For this entry we calculated the mean nearest-neighbour distance and Young's modulus of 17 crystals of three elements, using PET-OMAD-S as implemented in UPET.

```
crystal    structure  mean nearest-neighbour distance (Å)  Young's modulus (GPa)
Cs2RbI3        P-3m1                                 3.84                   20.2
Ba3SrBi2        Immm                                 3.57                   35.2
La2InSi         Amm2                                 2.96                   59.7
NaCaP          P-62m                                 2.88                   73.3
Bi4SbAs3         R3m                                 2.85                   56.0
AlIn6Sb7         R3m                                 2.79                   55.0
SrIF          P4/nmm                                 2.78                   35.0
SrPdGe3         I4mm                                 2.65                   71.8
HfPtSi2       Pmn2_1                                 2.57                  166.2
MgZnSe2           Cm                                 2.47                   49.6
TiPtSi2       P2_1/m                                 2.45                  182.9
Pt6Si2Ge       P-62m                                 2.43                   75.7
Si10Ge5Sn         P1                                 2.38                  109.4
NaLiH2        P4/mmm                                 2.22                   57.9
Sc2AsN            Cm                                 2.21                   61.7
CrW2O9          Cmmm                                 1.85                  269.5
LiNiH2        P4/mmm                                 1.80                  223.4
```

If you sort by mean nearest-neighbour distance, you will see the Young's modulus fall as the mean nearest-neighbour distance rises for most of the crystals, though not for every one. An exception to watch for is NaCaP. Its mean nearest-neighbour distance of 2.88 Å is above the 2.47 Å of MgZnSe2, and still its Young's modulus (73.3 GPa) is higher than that of MgZnSe2 (49.6 GPa). We see the same kind of break with HfPtSi2 and NaLiH2 too. For mean nearest-neighbour distance, HfPtSi2 has 2.57 Å and NaLiH2 has 2.22 Å, so the mean nearest-neighbour distance of HfPtSi2 is larger. For Young's modulus, however, HfPtSi2 has 166.2 GPa and NaLiH2 has 57.9 GPa, which means the Young's modulus of HfPtSi2 is higher. MgZnSe2 and TiPtSi2 have nearly the same mean nearest-neighbour distance, 2.47 Å and 2.45 Å, but clearly different values of the Young's modulus, 49.6 GPa and 182.9 GPa. The Young's modulus ranges from 20.2 GPa for Cs2RbI3 up to 269.5 GPa for CrW2O9.